# Computed change in volume per atom, maximum gap near the Fermi level and distance to the site's neighbours of selected point defects in crystals that contain silicon

Listed below are the change in volume per atom, maximum gap near the Fermi level and distance to the site's neighbours of 14 point defects in crystals that contain silicon. All values were obtained from PBEsol calculations in GPAW.

```
crystal,crystal structure,defect,change in volume (%),max. gap near the Fermi level (eV),mean distance to neighbours (Å)
SiGeO4,Cmmm,"In-doped, cell of 24 atoms",7.470,2.34,2.0676
ZrSiC2,R3m,"As-doped, +3.6% biaxial strain in the (0001) plane, cell of 28 atoms",2.773,0.67,2.3569
Si2GeN4,R3m,"C-doped, cell of 28 atoms",1.034,1.51,1.9296
Si7Ge,I-42m,"Al-doped, cell of 32 atoms",0.812,0.23,2.4356
SnSiO4,Cmmm,"In-doped, +1% biaxial strain in the (001) plane, cell of 24 atoms",0.350,2.21,2.1006
Si3N4,Fd-3m,4.17% Fe,0.326,1.39,1.9360
Si11Ge3,R3m,"As-doped, cell of 42 atoms",0.084,0.29,2.4381
Si11Ge,Pmm2,"As-doped, cell of 24 atoms",0.055,0.29,2.4347
Si3Ge,Cm,"As-doped, cell of 24 atoms",-0.348,0.33,2.4398
Si5SnC6,P3m1,16.7% N,-0.728,0.61,1.9125
SiC,P6_3mc,16.7% N,-1.478,0.85,1.8737
SiGe,P3m1,4.17% B,-1.762,0.34,2.1319
Si5Ge3,R3m,"B-doped, cell of 32 atoms",-2.859,0.24,2.1001
SiO2,P4_32_12,12.5% B,-5.973,5.37,1.4562
```

With 5.37 eV, the maximum gap near the Fermi level of SiO2 with 12.5% B is the largest in the set. With 0.23 eV, that of Al-doped Si7Ge is the smallest. A larger maximum gap near the Fermi level is mostly accompanied by a smaller distance to the site's neighbours in this table.

Compared with Si5SnC6 with 16.7% N, In-doped SnSiO4 has a larger maximum gap near the Fermi level (2.21 eV against 0.61 eV) and nevertheless a larger distance to the site's neighbours (2.1006 Å against 1.9125 Å). The same deviation occurs for In-doped SiGeO4 relative to SiC with 16.7% N. The larger maximum gap near the Fermi level belongs to In-doped SiGeO4 (2.34 eV vs. 0.85 eV), but its distance to the site's neighbours is larger (2.0676 Å vs. 1.8737 Å). For the 3 crystals that contain oxygen, the mean maximum gap near the Fermi level is 3.31 eV. For the remaining crystals it is 0.61 eV.